## Minimum direct gap, electron affinity and ionisation energy for a set of sheets that contain sulfur

We calculated the minimum direct gap, electron affinity and ionisation energy for 13 sheets that contain sulfur using LDA in GPAW 26.7.0, and the results are gathered in the table. Structures were relaxed with PBE+D3(BJ) first, and the properties were then calculated on those fixed structures with a different method.

```json
[
  {"crystal": "ZrHf3S8", "form": "single layer", "minimum direct gap (eV)": 0.93, "electron affinity (eV)": 5.6, "ionisation energy (eV)": 6.499},
  {"crystal": "ZrHf2TiS8", "form": "2 layers", "minimum direct gap (eV)": 0.42, "electron affinity (eV)": 5.9, "ionisation energy (eV)": 6.343},
  {"crystal": "Hf3TiS8", "form": "2 layers", "minimum direct gap (eV)": 0.51, "electron affinity (eV)": 5.8, "ionisation energy (eV)": 6.337},
  {"crystal": "PtS2", "form": "turned 180°, S over S", "minimum direct gap (eV)": 1.41, "electron affinity (eV)": 5.0, "ionisation energy (eV)": 6.265},
  {"crystal": "MoS2", "form": "single layer", "minimum direct gap (eV)": 1.78, "electron affinity (eV)": 4.4, "ionisation energy (eV)": 6.219},
  {"crystal": "WMoS4", "form": "single layer", "minimum direct gap (eV)": 1.78, "electron affinity (eV)": 4.3, "ionisation energy (eV)": 6.061},
  {"crystal": "HfS3", "form": "2 layers", "minimum direct gap (eV)": 0.95, "electron affinity (eV)": 5.2, "ionisation energy (eV)": 6.039},
  {"crystal": "BiSbS3", "form": "turned 180°, S over S", "minimum direct gap (eV)": 0.89, "electron affinity (eV)": 5.4, "ionisation energy (eV)": 6.032},
  {"crystal": "ZrHf2Se3S3", "form": "2 layers", "minimum direct gap (eV)": 0.55, "electron affinity (eV)": 5.5, "ionisation energy (eV)": 5.942},
  {"crystal": "ZrHf3Se4S4", "form": "single layer", "minimum direct gap (eV)": 0.50, "electron affinity (eV)": 5.4, "ionisation energy (eV)": 5.913},
  {"crystal": "HfSeS", "form": "4 layers", "minimum direct gap (eV)": 1.37, "electron affinity (eV)": 5.4, "ionisation energy (eV)": 5.894},
  {"crystal": "Sb4Se3S3", "form": "3 layers", "minimum direct gap (eV)": 0.26, "electron affinity (eV)": 5.1, "ionisation energy (eV)": 5.305},
  {"crystal": "Au2WS4", "form": "3 layers", "minimum direct gap (eV)": 0.99, "electron affinity (eV)": 4.5, "ionisation energy (eV)": 5.291}
]
```

Looking down the table, you will see that a smaller electron affinity mostly comes with a larger minimum direct gap, although not in every case. The trend does not hold for ZrHf3S8 compared with Sb4Se3S3. Although ZrHf3S8 has the larger minimum direct gap, 0.93 eV against 0.26 eV, its electron affinity of 5.6 eV is larger than the 5.1 eV of Sb4Se3S3. For the 4 entries that contain zirconium, the minimum direct gap averages 0.60 eV. For all other entries the average is 1.10 eV.